We calculated the bulk modulus, density of states near the Fermi level and transverse speed of sound of 14 crystals of two elements with LDA, using VASP, and collected the results in this table.

| crystal | structure | bulk modulus (GPa) | DOS within 0.2 eV of the Fermi level (states/eV per atom) | transverse speed of sound (km/s) |
|---|---|---|---|---|
| MnFe2 | CdI2 type | 340 | 1.58 | 4.35 |
| MnMo | CsCl type | 303 | 1.49 | 2.61 |
| LiPt7 | Fm-3m | 272 | 1.13 | 2.25 |
| NiIr3 | P4/mmm | 360 | 1.09 | 3.14 |
| AlFe | CsCl type | 203 | 1.08 | 4.41 |
| YPb3 | Cu3Au type | 62 | 0.53 | 1.14 |
| GeSn | rock salt | 70 | 0.52 | 1.77 |
| Al2Co | Cmmm | 158 | 0.42 | 3.59 |
| TaSi | Cmmm | 199 | 0.41 | 2.85 |
| RhSn2 | fluorite | 124 | 0.37 | 1.98 |
| MgHg | CsCl type | 63 | 0.33 | 1.28 |
| LiZn | Fd-3m | 56 | 0.29 | 2.72 |
| Cd2C | antifluorite | 112 | 0.12 | 2.26 |
| GaBi | zinc blende | 46 | 0.10 | 1.74 |

At 360 GPa, the bulk modulus of NiIr3 is the highest bulk modulus here. The lowest bulk modulus is that of GaBi, at 46 GPa. The density of states near the Fermi level and the bulk modulus mostly move together, so a higher density of states near the Fermi level usually means a higher bulk modulus. Compare YPb3 with RhSn2. Although the density of states near the Fermi level of YPb3 is higher (0.53 states/eV per atom against 0.37 states/eV per atom), its bulk modulus is lower, at 62 GPa against 124 GPa. NiIr3 and AlFe have nearly the same density of states near the Fermi level (1.09 states/eV per atom and 1.08 states/eV per atom), but clearly different values of bulk modulus: 360 GPa and 203 GPa.